For 10 crystals of space group I2_12_12_1, lattice parameter b, lattice parameter a and band gap were calculated with PBE using CP2K. The results are listed below.

| crystal | b (Å) | a (Å) | band gap (eV) |
|---|---|---|---|
| ZrHfSiN4 | 7.26 | 6.651 | 1.460 |
| AlGaAsP | 5.64 | 5.637 | 1.304 |
| GaCuPCl | 5.80 | 5.642 | 0.770 |
| MgGeAsP | 5.96 | 5.877 | 0.952 |
| GaAuAsCl | 6.67 | 5.923 | 0.217 |
| HfSiGeN4 | 6.88 | 6.220 | 2.614 |
| LaTiSe2N | 6.51 | 6.295 | 0.000 |
| LaTiNO2 | 5.66 | 5.649 | 1.273 |
| Al4AsP3 | 5.57 | 5.566 | 1.637 |
| ZnGeAsP | 5.66 | 5.617 | 0.482 |

Crystals with a larger lattice parameter b mostly have a larger lattice parameter a as well. GaCuPCl and LaTiNO2 do not fit this pattern. Lattice parameter b is larger for GaCuPCl (5.80 Å against 5.66 Å), while its lattice parameter a is smaller (5.642 Å against 5.649 Å). Of the crystals, 4 contain nitrogen. Their lattice parameter a averages 6.204 Å, against 5.710 Å for the remainder. The largest lattice parameter a in the table belongs to ZrHfSiN4 at 6.651 Å, the smallest to Al4AsP3 at 5.566 Å.

PBE usually gives band gaps that are smaller than those measured.